## Crystals that contain lithium, calculated minimum direct gaps

For 12 crystals that contain lithium, the minimum direct gaps were computed at the HSE06@PBE level in GPAW 26.7.0 and are listed here. The structures used here had been relaxed beforehand with PBEsol. We did not compute the mean atomic mass. It was obtained from the chemical formula.

| crystal | structure | minimum direct gap (eV) | mean atomic mass (u) |
|---|---|---|---|
| LiNbBi2O6 | Pm | 3.86 | 61 |
| LiInW2O8 | C2/c | 5.01 | 51 |
| LiTaO3 | R-3 | 6.33 | 47 |
| CsLiMoO4 | Cm | 5.77 | 43 |
| Li2TaSbO6 | R3 | 5.39 | 41 |
| LiAgSb2F12 | R-3m | 3.85 | 37 |
| LiZnPS4 | I-4 | 4.25 | 33 |
| LiZnN | half-Heusler | 1.92 | 29 |
| Li5TaO5 | C2/m | 5.78 | 27 |
| Na5LiS6 | Amm2 | 2.80 | 26 |
| Li3AuH4O4 | Cm | 3.65 | 24 |
| LiAlO2 | P4_12_12 | 6.44 | 16 |

The mean atomic mass did not follow the minimum direct gap in any clear way here. Averaged over the 8 crystals that contain oxygen, the minimum direct gap was 5.28 eV. For the remaining crystals the mean was 3.21 eV. LiAlO2 came out with the largest minimum direct gap, 6.44 eV, while LiZnN had the smallest minimum direct gap, 1.92 eV.